This table summarises the lattice thermal conductivity at 300 K, maximum zone-centre phonon frequency without LO shift and Young's modulus of 6 crystals of three elements. Each value comes from a PET-OMAD-S calculation run in UPET.

```
crystal       structure  lattice thermal conductivity at 300 K (W/(m K))  max. phonon at Γ, no LO shift (cm⁻¹)  Young's modulus (GPa)
Al2GaN3            P3m1                                              130                                 767.4                  275.2
In5Sb3As2          Imm2                                                8                                 209.9                   56.9
LiZnP      half-Heusler                                                9                                 374.6                  128.3
CsLiTe           P4/nmm                                                1                                 303.0                   20.4
Si7PbC8           F-43m                                               90                                 814.8                  333.3
Ga2In5Sb7           R3m                                                8                                 205.1                   54.8
```

At 814.8 cm⁻¹, the maximum zone-centre phonon frequency without LO shift of Si7PbC8 is the highest in the set. At the other end, Ga2In5Sb7 has a maximum zone-centre phonon frequency without LO shift of 205.1 cm⁻¹. Crystals with a higher maximum zone-centre phonon frequency without LO shift generally have a higher Young's modulus as well, although the trend is not without exceptions. For CsLiTe and In5Sb3As2 the pattern is reversed: CsLiTe has the higher maximum zone-centre phonon frequency without LO shift (303.0 cm⁻¹ vs 209.9 cm⁻¹) but the lower Young's modulus (20.4 GPa vs 56.9 GPa).